A table of minimum direct gap and effective hole mass for crystals that contain oxygen

We calculated the minimum direct gap and effective hole mass of 6 crystals that contain oxygen with MS1, using VASP. The results are shown in the table below. The atomic positions and cell shapes come from an earlier relaxation with HSE06. The mean atomic mass in the table comes from the formula of each crystal, not from the calculations.

| crystal | structure | minimum direct gap (eV) | mean atomic mass (u) | hole mass (mₑ) |
|---|---|---|---|---|
| BaZrAl2O6 | R32 | 3.605 | 37.85 | 1.04 |
| BaTiAl2O6 | R32 | 2.032 | 33.52 | 1.04 |
| Mg2V2O7 | C2/m | 3.209 | 23.86 | 2.47 |
| ZrO2 | Pca2_1 | 4.546 | 41.07 | 1.92 |
| ZrSnPb2O6 | Pmm2 | 3.067 | 72.03 | 1.02 |
| BaHfAl2O6 | R32 | 3.607 | 46.58 | 1.04 |

As a rule, crystals with a higher mean atomic mass have a smaller effective hole mass, though the rule does not hold in every case. We can see an exception when we compare ZrO2 with BaTiAl2O6. ZrO2 has the higher mean atomic mass (41.07 u against 33.52 u), and yet its effective hole mass of 1.92 mₑ is larger than the 1.04 mₑ of BaTiAl2O6. Of all the crystals in the table, Mg2V2O7 has the largest effective hole mass, at 2.47 mₑ, and ZrSnPb2O6 has the smallest effective hole mass, at 1.02 mₑ.